## Results for films that contain gallium: surface energy, band gap, mean nearest-neighbour distance and ionisation energy

Listed below are 12 films that contain gallium with their surface energy, band gap, mean nearest-neighbour distance and ionisation energy. All values were calculated with r2SCAN in VASP.

```
crystal,crystal structure,film,surface energy (J/m²),band gap (eV),mean nearest-neighbour distance (Å),ionisation energy (eV)
Al3Ga2Sb5(11-20),R3m,4.3 Å,0.50,1.560,2.61,5.233
GaIn3Sb2As2(010),Cm,8.8 Å,0.49,1.063,2.59,4.952
GaAs(110),zinc blende,10.2 Å,0.73,1.062,2.44,5.166
LiGaSe2(110),I-42d,8.3 Å,0.46,2.864,2.39,6.313
AlGa4As5(100),Imm2,4.0 Å,0.60,1.994,2.39,5.560
AlGa2As3(11-20),P3m1,4.0 Å,0.61,2.022,2.39,5.624
Ga2InAsP2(010),Cm,8.0 Å,0.74,1.507,2.39,5.436
AlGa2InP4(010),Cm,5.9 Å,0.83,1.454,2.35,5.854
Ga5As3P2(100),Imm2,3.9 Å,0.62,2.011,2.33,5.604
AlGaInP3(010),Cm,3.9 Å,0.69,2.345,2.32,5.927
Ga2SeS(100),Pmn2_1,9.3 Å,0.59,1.384,2.31,5.425
GaBN2(11-20),P3m1,4.3 Å,1.15,1.875,1.58,5.382
```

The ionisation energy and the band gap broadly rise together: the crystals with a higher ionisation energy mostly have a larger band gap. This does not hold for AlGa2InP4(010) and AlGa4As5(100). The ionisation energy of AlGa2InP4(010) is higher (5.854 eV against 5.560 eV), but its band gap is smaller, at 1.454 eV against 1.994 eV. A further exception is found for Ga2InAsP2(010) and GaBN2(11-20): Ga2InAsP2(010) has the higher ionisation energy (5.436 eV against 5.382 eV), yet its band gap is smaller than that of GaBN2(11-20) (1.507 eV against 1.875 eV). The largest band gap in the table is found for LiGaSe2(110) (2.864 eV), and the smallest for GaAs(110) (1.062 eV).